The formation energy and volume per atom of the 18 crystals of space group P6_3/mmc in the following table are calculated values, obtained with PBE as implemented in the unnamed plane-wave code.

```
crystal     formation energy (eV/atom)  volume per atom (Å³)
Ba3LiRu2O9                     -1.9203                14.043
Ba3NaRu2O9                     -1.8753                14.819
GaInO3                         -1.6877                11.973
TiMo2N3                        -0.7740                 9.934
CoAgO2                         -0.7677                11.245
Ti3C2                          -0.7593                12.395
VWN2                           -0.6924                 9.418
NiMoP2                         -0.6029                13.571
LaNiSnH2                       -0.5758                14.932
HfTiSi                         -0.5499                16.784
Pt2Sn3                         -0.4977                22.339
InCuSe2                        -0.2769                27.578
MgHfSi                         -0.1592                17.852
MgZn3                          -0.0574                16.293
Cd2Bi                           0.1086                27.107
ZnPb3                           0.1188                28.603
Ta6In5                          0.1965                20.102
TaGe                            0.3810                22.198
```

The volume per atom and the formation energy tend to rise together: where the volume per atom is larger, the formation energy is mostly higher too. This is not without exceptions. Ba3LiRu2O9, whose volume per atom of 14.043 Å³ is larger than that of VWN2 (9.418 Å³), has a formation energy of -1.9203 eV/atom, which is lower than the -0.6924 eV/atom of VWN2. The comparison of InCuSe2 with Ta6In5 yields an exception too, because the volume per atom of InCuSe2 is larger (27.578 Å³ against 20.102 Å³) and yet its formation energy is lower, -0.2769 eV/atom as opposed to 0.1965 eV/atom for Ta6In5. Among the entries, TaGe has the highest formation energy at 0.3810 eV/atom, while Ba3LiRu2O9 has the lowest, at -1.9203 eV/atom.

Volumes from PBE tend to come out slightly larger than measured ones, which makes the densities slightly too low. Calculations of this kind do not show whether all of these crystals can actually be made, and some of them exist only on paper.